Calculated bulk modulus, formation energy and shear modulus for crystals of four elements

The table below lists the bulk modulus, formation energy and shear modulus of 6 crystals of four elements, calculated with PBE in VASP 6.6.1.

| crystal | structure | bulk modulus (GPa) | formation energy (eV/atom) | shear modulus (GPa) |
|---|---|---|---|---|
| ScGaBi2O6 | R3 | 97.7 | −1.93 | 41.9 |
| AlInCu2O4 | C2/m | 139.0 | −1.55 | 52.5 |
| Li7AgAuN3 | R3m | 65.2 | −0.30 | 38.2 |
| Ba2ZrPbO6 | Fm-3m | 126.4 | −2.50 | 74.0 |
| MgZnCd2O4 | P3m1 | 101.0 | −1.48 | 28.2 |
| Mg2CdAsCl3 | P4/mmm | 49.0 | −1.12 | 27.8 |

Looking at the formation energy, Ba2ZrPbO6 is at the low end of the table with −2.50 eV/atom and Li7AgAuN3 at the high end with −0.30 eV/atom. The shear modulus mostly falls as the formation energy rises. AlInCu2O4 does not fit this tendency. Its formation energy is higher than that of ScGaBi2O6 (−1.55 eV/atom against −1.93 eV/atom), yet its shear modulus is higher (52.5 GPa against 41.9 GPa).